Results for films that contain copper: work function and density of states near the Fermi level

Each row of the table is one of 15 films that contain copper. The columns give the work function and density of states near the Fermi level. All entries were obtained with PBE in GPAW.

\begin{tabular}{lrrrr}
\hline
crystal & crystal structure & film & work function (eV) & DOS within 0.2 eV of the Fermi level (states/eV per atom) \\
\hline
CuAgS2(010) & P2\_1/c & 4.8 Å & 5.802 & 0.703 \\
ZnCuS4(001) & P2\_1/c & 5.9 Å & 5.355 & 0.332 \\
Fe2CoCu(110) & Pmmm & 6.2 Å & 4.814 & 1.189 \\
NiCu5(001) & P2/m & 18.7 Å & 4.807 & 0.483 \\
CoCuSi2(010) & Pmn2\_1 & 10.4 Å & 4.694 & 0.412 \\
Al2CoCu(110) & P4/mmm & 6.1 Å & 4.688 & 0.559 \\
AlCuPt(010) & Ima2 & 9.8 Å & 4.597 & 0.297 \\
Cu2AgSn(100) & – & 7 Å, Cu at the surface & 4.392 & 0.404 \\
CuPtSn2(010) & Pnnm & 3.6 Å & 4.335 & 0.444 \\
Cu4Pt(001) & – & 13 Å, Cu at the surface & 4.299 & 0.413 \\
ZnCu4(110) & I4/m & 12.3 Å & 4.285 & 0.317 \\
TiZnNiCu(110) & P4mm & 6.5 Å & 4.269 & 0.763 \\
ZnCu2(100) & C2/m & 7.9 Å & 4.186 & 0.271 \\
SrCu2Sb2(100) & P4/nmm & 6.9 Å & 4.087 & 0.417 \\
Hf4CuAu(100) & C2/m & 5.7 Å & 3.843 & 2.251 \\
\hline
\end{tabular}

The density of states near the Fermi level and the work function show no clear relation in this table. No crystal in the table exceeds the density of states near the Fermi level of Hf4CuAu(100), which is 2.251 states/eV per atom. None falls below that of ZnCu2(100), which is 0.271 states/eV per atom.